Calculated volume per atom, Fermi velocity and density of states near the Fermi level, crystals of space group F-43m

The table covers 10 crystals of space group F-43m. Their volume per atom, Fermi velocity and density of states near the Fermi level were not measured but calculated, using PBEsol as implemented in VASP.

| crystal | volume per atom (Å³) | mean Fermi velocity (×10⁵ m/s) | DOS within 0.2 eV of the Fermi level (states/eV per atom) |
|---|---|---|---|
| AlCoCuRh | 12.077 | 2.5 | 1.0 |
| Fe2PtSi | 12.311 | 3.5 | 0.8 |
| MnFeCoSn | 12.713 | 1.6 | 0.8 |
| Fe2PtSn | 14.560 | 4.0 | 0.6 |
| LiPdRhBi | 16.012 | 4.2 | 0.7 |
| Li2InAg | 17.026 | 10.4 | 0.3 |
| LiCdPtSn | 17.225 | 10.1 | 0.3 |
| InCuPtPb | 18.764 | 7.6 | 0.5 |
| Cd2AuSn | 21.383 | 11.3 | 0.5 |
| BaCdCuPd | 22.256 | 6.3 | 0.4 |

A higher Fermi velocity tended to go with a lower density of states near the Fermi level in this table. Cd2AuSn and LiCdPtSn did not fit this. The Fermi velocity of Cd2AuSn was higher (11.3 ×10⁵ m/s against 10.1 ×10⁵ m/s), but its density of states near the Fermi level, 0.5 states/eV per atom, was higher than the 0.3 states/eV per atom of LiCdPtSn. The 3 crystals that contain cadmium had a mean density of states near the Fermi level of 0.4 states/eV per atom, the others one of 0.7 states/eV per atom.